I have now computed mean nearest-neighbour distance and density for 14 crystals that contain silicon with SevenNet-0, running SevenNet, and the results are collected in the following table. The mean atomic mass in the table is not a calculated result. It follows directly from the formula of each crystal.

| crystal | mean nearest-neighbour distance (Å) | mean atomic mass (u) | density (g/cm³) |
|---|---|---|---|
| NiPt3Si4 (P2_1/m) | 2.3903 | 94.53 | 10.734 |
| Ag6Si2B (P-62m) | 2.5446 | 79.36 | 7.910 |
| Pt3Si7 (Im-3m) | 2.4719 | 78.18 | 8.205 |
| Si5Sn2Pb (Pm) | 2.4683 | 73.13 | 4.569 |
| ErMnCoSi2 (I-4m2) | 2.4531 | 67.46 | 7.463 |
| Mo2SiC (P-6m2) | 2.3068 | 58.00 | 7.439 |
| Co2NiPdSi3Ge (Pm) | 2.3253 | 54.98 | 7.002 |
| Si6Ge4SnC (Cm) | 2.2722 | 49.15 | 4.034 |
| Cd2SiGeO6 (R3) | 1.9123 | 42.15 | 6.206 |
| HfSiGe2O8 (Pmmm) | 1.8850 | 39.99 | 6.567 |
| Co2Ni3Si10 (I4/mmm) | 2.3262 | 38.32 | 4.839 |
| ZrTiSi2O8 (I-4m2) | 1.7143 | 26.94 | 4.185 |
| ZrSi3O8 (P-4m2) | 1.6537 | 25.29 | 2.059 |
| Si7C3 (Imm2) | 1.9943 | 23.26 | 2.859 |

I see a general tendency for a larger mean nearest-neighbour distance to go with a higher mean atomic mass. The trend does not hold for Co2Ni3Si10 and Si6Ge4SnC. Although the mean nearest-neighbour distance of Co2Ni3Si10 is larger (2.3262 Å compared with 2.2722 Å), its mean atomic mass of 38.32 u is lower than the 49.15 u of Si6Ge4SnC. Ag6Si2B comes out with the largest mean nearest-neighbour distance in the table, 2.5446 Å, while the smallest mean nearest-neighbour distance, 1.6537 Å, belongs to ZrSi3O8.